Calculated mean nearest-neighbour distance, longitudinal speed of sound and elastic constant C12 for crystals of three elements

We calculated mean nearest-neighbour distance, longitudinal speed of sound and elastic constant C12 for 10 crystals of three elements. The method was MACE-MPA-0 and the program was MACE 0.3.16. The results are collected in the table below.

| crystal | mean nearest-neighbour distance (Å) | longitudinal speed of sound (km/s) | C12 (GPa) |
|---|---|---|---|
| In3Te2S (P-3m1) | 2.9945 | 2.93 | 24.84 |
| KPbCl3 (cubic perovskite) | 3.0882 | 3.16 | 8.65 |
| Fe5CoTe6 (P-3m1) | 2.5933 | 3.75 | 9.81 |
| AlGa2As3 (P3m1) | 2.4788 | 5.04 | 49.73 |
| Ni6PtSn (P4/mmm) | 2.5881 | 5.22 | 146.81 |
| Lu2PN (P4/mmm) | 2.5883 | 5.23 | 110.41 |
| Mg2Cu3O5 (R3m) | 1.9714 | 5.78 | 108.86 |
| Be3HgO4 (I-42m) | 1.7650 | 6.10 | 122.98 |
| Al2GaCo3 (P4/mmm) | 2.4751 | 6.75 | 137.21 |
| Cr3WN4 (P-6m2) | 2.0586 | 7.01 | 190.64 |

Of all the crystals here, Cr3WN4 has the highest longitudinal speed of sound, with 7.01 km/s. The lowest longitudinal speed of sound is found for In3Te2S, with 2.93 km/s. Most crystals with a larger mean nearest-neighbour distance have a lower longitudinal speed of sound. This is a tendency, not a strict rule. The tendency does not hold everywhere. Take Lu2PN and AlGa2As3. The mean nearest-neighbour distance of Lu2PN is 2.5883 Å and that of AlGa2As3 is 2.4788 Å, so Lu2PN has the larger mean nearest-neighbour distance. Even so, the longitudinal speed of sound of Lu2PN is higher than that of AlGa2As3, 5.23 km/s compared with 5.04 km/s.